**Calculated effective electron mass, density and mean nearest-neighbour distance of crystals of four elements**

Below are the effective electron mass, density and mean nearest-neighbour distance of 10 crystals of four elements. All values come from PBEsol calculations run in the unnamed plane-wave code.

```
crystal	structure	electron mass (mₑ)	density (g/cm³)	mean nearest-neighbour distance (Å)
MgGe2TeO6	Fm-3m	0.32	5.57	2.0780
Na3LiC2O6	Cm	0.67	2.36	1.6112
BaSrTi2O6	Amm2	0.63	5.66	2.0615
Sr2TiSnO6	Pmm2	1.16	5.75	2.0899
ScGaN2O8	P-4	2.59	3.10	1.4626
Ca2ZrTiO6	P4/mmm	0.58	4.17	2.1182
Y2Au2SO3	Pm	0.74	7.75	2.1149
Na6WSiO8	P2	3.39	4.23	1.9525
Ga3In4AsP6	Cm	0.06	4.71	2.4284
Ba3Na3BiP2	P-6	0.21	4.58	3.1558
```

The effective electron mass is largest for Na6WSiO8 (3.39 mₑ) and smallest for Ga3In4AsP6 (0.06 mₑ). The effective electron mass and the mean nearest-neighbour distance mostly move in opposite directions here. A crystal with a larger effective electron mass usually has a smaller mean nearest-neighbour distance. For Sr2TiSnO6 against Na3LiC2O6 it works the other way: the larger effective electron mass belongs to Sr2TiSnO6 (1.16 mₑ against 0.67 mₑ), but the mean nearest-neighbour distance of Sr2TiSnO6 is larger (2.0899 Å against 1.6112 Å).